Using r2SCAN+D3(BJ) in VASP, we obtain the volume per atom and density of 13 crystals of space group Pm that contain sulfur. The table below lists the results. The column for mean atomic mass comes from the formula alone and not from the calculations.

| crystal | mean atomic mass (u) | volume per atom (Å³) | density (g/cm³) |
|---|---|---|---|
| ScTaS6 | 52 | 19.429 | 4.468 |
| NbGaSe2S2 | 64 | 22.529 | 4.726 |
| InSbS | 90 | 30.820 | 4.825 |
| Sn4Se3S5 | 73 | 24.296 | 4.967 |
| VMo3Te2S6 | 66 | 19.868 | 5.477 |
| NbMoSe2S2 | 68 | 19.649 | 5.788 |
| WMo3Te4S4 | 93 | 21.673 | 7.089 |
| NbW2MoTe3S5 | 92 | 20.967 | 7.257 |
| VW3Te4S4 | 103 | 22.031 | 7.795 |
| W2Mo2Se7S | 95 | 20.186 | 7.845 |
| TaWSe3S | 106 | 20.730 | 8.461 |
| WTeS | 114 | 22.261 | 8.541 |
| W2Se3S | 106 | 19.956 | 8.829 |

The volume per atom ranges from 19.429 Å³ for ScTaS6 to 30.820 Å³ for InSbS. Across the table, the volume per atom gives no clear indication of the mean atomic mass. A close match in volume per atom, 19.868 Å³ for VMo3Te2S6 and 20.186 Å³ for W2Mo2Se7S, comes here with a clear gap in mean atomic mass, 66 u against 95 u.